**Work function and density of states near the Fermi level of films that contain titanium**

This entry holds the work function and density of states near the Fermi level of 9 films that contain titanium, as calculated with PBE in SIESTA. Structural relaxation was done beforehand with PBEsol.

| crystal | crystal structure | film | work function (eV) | DOS within 0.2 eV of the Fermi level (states/eV per atom) |
|---|---|---|---|---|
| HfTi2CN2(010) | Imm2 | 4.3 Å | 2.535 | 0.44 |
| ZrTi3N4(010) | C2/m | 4.6 Å | 2.795 | 0.51 |
| TiNbCN(110) | P4/mmm | 8.7 Å | 3.132 | 0.39 |
| TiC(110) | rock salt | 9.1 Å | 3.501 | 0.39 |
| TiSiGe(100) | Fdd2 | 7.3 Å | 3.797 | 0.78 |
| HfTiSi2(010) | Pmc2_1 | 5.1 Å | 3.862 | 1.08 |
| Ti2AlGa(110) | Pmmm | 9.2 Å | 4.063 | 1.09 |
| TiW(010) | Cmmm | 9.0 Å | 4.177 | 1.41 |
| TiNbO4(010) | Cmmm | 13.5 Å | 4.332 | 0.55 |

For the 3 entries that contain carbon, the mean density of states near the Fermi level is 0.41 states/eV per atom. The remaining entries give 0.90 states/eV per atom. Broadly, a larger work function comes with a higher density of states near the Fermi level in this table, although the pattern is not strict. TiC(110) and ZrTi3N4(010) go against this tendency. TiC(110) has the larger work function (3.501 eV against 2.795 eV), yet its density of states near the Fermi level is lower (0.39 states/eV per atom against 0.51 states/eV per atom).